For 8 crystals that contain oxygen I computed effective electron mass and band gap at the revTPSS level in VASP 6.6.1. The table gives the values. I took the crystal structures from a previous relaxation with r2SCAN. The column with the mean atomic mass comes from the formulas, not from the calculations.

```json
[
  {"crystal": "Ba2TiPbO6", "structure": "Pmm2", "mean atomic mass (u)": 63, "electron mass (mₑ)": 0.28, "band gap (eV)": 0.442},
  {"crystal": "Sr2ZrHfO6", "structure": "Fm-3m", "mean atomic mass (u)": 54, "electron mass (mₑ)": 0.48, "band gap (eV)": 3.603},
  {"crystal": "Na3SbO4", "structure": "I-43m", "mean atomic mass (u)": 32, "electron mass (mₑ)": 0.38, "band gap (eV)": 2.423},
  {"crystal": "Sr3ZrHfO7", "structure": "I4mm", "mean atomic mass (u)": 54, "electron mass (mₑ)": 0.52, "band gap (eV)": 3.433},
  {"crystal": "HfSn3O8", "structure": "C2/m", "mean atomic mass (u)": 55, "electron mass (mₑ)": 0.27, "band gap (eV)": 2.131},
  {"crystal": "YNbSiGeO8", "structure": "I-4m2", "mean atomic mass (u)": 34, "electron mass (mₑ)": 2.39, "band gap (eV)": 2.916},
  {"crystal": "AlIn3O6", "structure": "R3", "mean atomic mass (u)": 47, "electron mass (mₑ)": 0.20, "band gap (eV)": 1.804},
  {"crystal": "Sc3GaO6", "structure": "R3", "mean atomic mass (u)": 30, "electron mass (mₑ)": 1.77, "band gap (eV)": 4.478}
]
```

The largest value of effective electron mass in this set, 2.39 mₑ, is that of YNbSiGeO8. The smallest, 0.20 mₑ, is that of AlIn3O6. The band gap and the effective electron mass tend to rise together: a larger band gap usually comes with a larger effective electron mass. Sr2ZrHfO6 and YNbSiGeO8 are an exception. Sr2ZrHfO6 has the larger band gap (3.603 eV against 2.916 eV). Yet its effective electron mass is smaller, at 0.48 mₑ against 2.39 mₑ.